The following table contains calculated values of the effective hole mass and mean nearest-neighbour distance for 14 crystals of space group R3. The calculations were carried out in VASP 6.6.1 with PBEsol. The values of the mean atomic mass follow directly from the chemical formula and are not calculated results.

| crystal | hole mass (mₑ) | mean nearest-neighbour distance (Å) | mean atomic mass (u) |
|---|---|---|---|
| Ag6SbPSe6 | 0.6 | 2.501 | 90.98 |
| Co4Sb3AsS4 | 0.5 | 2.325 | 67.01 |
| K6NbAsSe8 | 1.2 | 2.705 | 64.64 |
| ZrHf3Zn4O12 | 2.7 | 2.005 | 54.01 |
| AlIn2N3 | 0.3 | 1.993 | 49.77 |
| AlInSn2O6 | 2.2 | 2.008 | 47.52 |
| BaFe2SnO6 | 1.8 | 2.016 | 46.37 |
| LuAl2InO6 | 2.1 | 1.934 | 43.97 |
| KLiTaNbO6 | 1.6 | 1.997 | 41.59 |
| ScAl2InS6 | 1.0 | 2.436 | 40.61 |
| LiTaNbHO6 | 1.6 | 1.755 | 37.78 |
| LuAl3O6 | 2.4 | 1.898 | 35.19 |
| AlGa2N3 | 0.5 | 1.915 | 34.74 |
| Li7NbO6 | 1.2 | 1.921 | 16.96 |

The smallest mean nearest-neighbour distance is obtained for LiTaNbHO6, with 1.755 Å, and the largest for K6NbAsSe8, with 2.705 Å. For most entries, a higher mean atomic mass is accompanied by a larger mean nearest-neighbour distance. An exception is found in AlIn2N3 and ScAl2InS6: AlIn2N3 has the higher mean atomic mass of the two (49.77 u against 40.61 u), yet its mean nearest-neighbour distance is smaller than that of ScAl2InS6 (1.993 Å against 2.436 Å).